Below are the mean nearest-neighbour distance and density of 15 crystals of space group Cm. These were computed, not measured. We used rev-vdW-DF2 as run in CP2K.

| crystal | mean nearest-neighbour distance (Å) | density (g/cm³) |
|---|---|---|
| InB3P2N2 | 1.7877 | 4.316 |
| Ge2Sb2Te5 | 2.8483 | 5.809 |
| NbW2Si5Sn | 2.6451 | 8.730 |
| NbAsP | 2.5404 | 6.369 |
| WMoTe2S2 | 2.5173 | 7.314 |
| SbAsTe2Se | 2.8694 | 5.971 |
| Si2SnC | 2.0973 | 4.354 |
| TaMoCN | 2.1842 | 11.802 |
| Al3GaInSb5 | 2.7081 | 4.638 |
| TaNbW2Si5 | 2.5782 | 9.588 |
| CrW3O12 | 1.7533 | 6.043 |
| Mo3SnTe6Se2 | 2.7025 | 6.730 |
| Ge2Sb2S5 | 2.5576 | 4.157 |
| SnSeS | 2.6799 | 5.059 |
| NbW2CN2 | 2.1740 | 13.251 |

The highest density belonged to NbW2CN2. It came to 13.251 g/cm³. The lowest belonged to Ge2Sb2S5, at 4.157 g/cm³. Knowing the density did not help to predict the mean nearest-neighbour distance here. The two were not clearly related. Among the crystals that contain carbon, 3 in all, the density averaged 9.802 g/cm³. The remaining crystals averaged 6.227 g/cm³. SbAsTe2Se and CrW3O12 had nearly the same density, 5.971 g/cm³ and 6.043 g/cm³. Their mean nearest-neighbour distance differed clearly: 2.8694 Å against 1.7533 Å.